Mean nearest-neighbour distance and maximum atomic spin moment computed for a set of films that contain chromium

Each of the 14 films that contain chromium in the table was calculated with PBE in Quantum ESPRESSO 7.5, and the table gives the resulting mean nearest-neighbour distance and maximum atomic spin moment.

| crystal | crystal structure | film | mean nearest-neighbour distance (Å) | max. spin moment of an atom (μB) |
|---|---|---|---|---|
| Cr5Co2(001) | – | 10 Å, Co at the surface | 2.4191 | 1.15 |
| Rb2KCrF6(110) | Fm-3m | 9.5 Å | 2.1891 | 2.36 |
| CrSb(11-20) | NiAs type | 6.0 Å | 2.6958 | 3.28 |
| Cr3Se4(110) | C2/m | 7.0 Å | 2.4619 | 3.13 |
| Cr3S4(001) | C2/m | 5.4 Å | 2.1883 | 2.19 |
| TaCrO4(100) | Cmmm | 13.0 Å | 1.9238 | 2.29 |
| CrSi(11-20) | P6_3/mmc | 4.2 Å | 2.3364 | 2.09 |
| Ti2CrN3(110) | I4/mmm | 6.3 Å | 2.0307 | 2.42 |
| ZrTiCrN3(010) | Imm2 | 6.6 Å | 2.0966 | 2.45 |
| ZrCrRu2(110) | P4/mmm | 8.9 Å | 2.6021 | 2.48 |
| TiCrSe2(10-10) | P-3m1 | 12.7 Å | 2.5633 | 3.40 |
| NbCrO4(110) | I4_1md | 9.4 Å | 1.9002 | 2.28 |
| CrTe(001) | rock salt | 8.6 Å | 2.8080 | 3.79 |
| NaCrSeS(11-20) | R3m | 5.5 Å | 2.4864 | 2.80 |

On the whole, mean nearest-neighbour distance and maximum atomic spin moment rise together in this table: where the mean nearest-neighbour distance is larger, the maximum atomic spin moment is mostly larger too. A departure from this pattern is seen for Cr5Co2(001) and Ti2CrN3(110). Their mean nearest-neighbour distances are 2.4191 Å and 2.0307 Å, so Cr5Co2(001) has the larger mean nearest-neighbour distance, but the maximum atomic spin moments are 1.15 μB and 2.42 μB, so the maximum atomic spin moment of Cr5Co2(001) is smaller. Here, too, the tendency does not hold. For CrSi(11-20), the mean nearest-neighbour distance is larger than for TaCrO4(100) (2.3364 Å and 1.9238 Å), whereas the maximum atomic spin moment is smaller (2.09 μB and 2.29 μB). The largest maximum atomic spin moment in the table belongs to CrTe(001) (3.79 μB), the smallest to Cr5Co2(001) (1.15 μB). Among the 3 crystals that contain selenium, the maximum atomic spin moment averages 3.11 μB. For the remaining crystals, the average is 2.43 μB.